# Elastic constant C13 and formation energy computed for crystals that contain sulfur

Below are calculated values of the elastic constant C13 and formation energy for 8 crystals that contain sulfur, obtained with rVV10 in the unnamed code.

```
crystal    structure  C13 (GPa)  formation energy (eV/atom)
TaMoS4         P-6m2         11                      -1.047
HfSnSe2S2       P3m1         13                      -0.932
Nb3SnS8        P-3m1         14                      -0.932
TiSnSe2S2       P3m1         15                      -0.791
NbPt3S8        P-3m1         27                      -0.544
In2SeS        P6_3mc         15                      -0.541
TaSbS4         P-6m2         15                      -0.525
Bi2Sb2S3        R-3m         28                      -0.354
```

Across the table, the formation energy ranges from -1.047 eV/atom for TaMoS4 to -0.354 eV/atom for Bi2Sb2S3. There is a general tendency for the elastic constant C13 to be higher where the formation energy is higher.

A counterexample is TaSbS4, whose formation energy (-0.525 eV/atom) is higher than that of NbPt3S8 (-0.544 eV/atom) but whose elastic constant C13 (15 GPa) is lower than the value for NbPt3S8 (27 GPa). NbPt3S8 and In2SeS differ little in formation energy, at -0.544 eV/atom and -0.541 eV/atom, but clearly in elastic constant C13, at 27 GPa and 15 GPa.